The values of band gap and mean nearest-neighbour distance shown here for 6 sheets that contain tellurium were obtained from calculations with revPBE+D3(BJ), run in CP2K.

```
crystal            form  band gap (eV)  mean nearest-neighbour distance (Å)
BiSbTe2Se      3 layers           0.31                                 3.01
AgBiP2Te6  single layer           0.69                                 2.55
Bi4Te3Se3  single layer           1.03                                 2.95
Bi4Te3S3   single layer           1.07                                 2.87
Bi2Te3     single layer           1.13                                 3.09
InTe       single layer           1.34                                 2.84
```

Within this set, there is no evident tendency linking band gap with mean nearest-neighbour distance. Among these crystals, InTe has the largest band gap, 1.34 eV, and BiSbTe2Se has the smallest, 0.31 eV.